Worked example: ionisation energy and mean nearest-neighbour distance for films with (100) faces

The table lists 9 films with (100) faces together with their ionisation energy and mean nearest-neighbour distance. All values were calculated with PBE in GPAW.

| crystal | crystal structure | film | ionisation energy (eV) | mean nearest-neighbour distance (Å) |
|---|---|---|---|---|
| Al2InAs2P(100) | Imm2 | 6.1 Å | 5.3 | 2.46 |
| Al2GaSbAs2(100) | I-4m2 | 6.3 Å | 4.9 | 2.52 |
| PbSbBrO2(100) | I4mm | 5.9 Å | 5.2 | 2.36 |
| Na3Ag2Cl5(100) | C2/m | 22.9 Å | 6.7 | 2.71 |
| TiSiO4(100) | Cmmm | 9.4 Å | 7.5 | 1.80 |
| AlGa4Sb5(100) | Imm2 | 4.4 Å | 4.9 | 2.64 |
| HfNF(100) | Pmn2_1 | 8.3 Å | 4.3 | 2.03 |
| Sr2HfSnO6(100) | I4/m | 8.7 Å | 5.9 | 2.13 |
| Si3C(100) | Fmm2 | 8.5 Å | 4.9 | 1.89 |

- For TiSiO4(100) the ionisation energy is 7.5 eV, the highest value in the table. For HfNF(100) it is 4.3 eV, the lowest value.
- Plotting the mean nearest-neighbour distance against the ionisation energy would give a scattered picture. In this table the two show no clear connection.
- We now average the ionisation energy over two groups. For the 3 crystals that contain oxygen, the mean is 6.2 eV. For all others it is 5.2 eV.